Computed Debye temperature and density of crystals of space group P-1

Below are Debye temperature and density of 11 crystals of space group P-1, calculated with PET-MAD-S 1.6 using UPET.

| crystal | elastic Debye temperature (K) | density (g/cm³) |
|---|---|---|
| RbKAs2F12 | 240 | 3.628 |
| AlAgPt2F12 | 246 | 6.035 |
| AlCuPt2F12 | 292 | 6.094 |
| AlAuPt2F12 | 212 | 6.777 |
| TiWMoSnS8 | 301 | 4.743 |
| HfSiGePbO8 | 559 | 7.847 |
| VCdAsO6 | 425 | 5.151 |
| LuNb4AgO12 | 275 | 4.511 |
| Sn2Sb2Te5 | 177 | 6.023 |
| V2GaInO8 | 527 | 5.475 |
| LuTa4AgO12 | 353 | 8.180 |

No clear trend links Debye temperature to density in this set.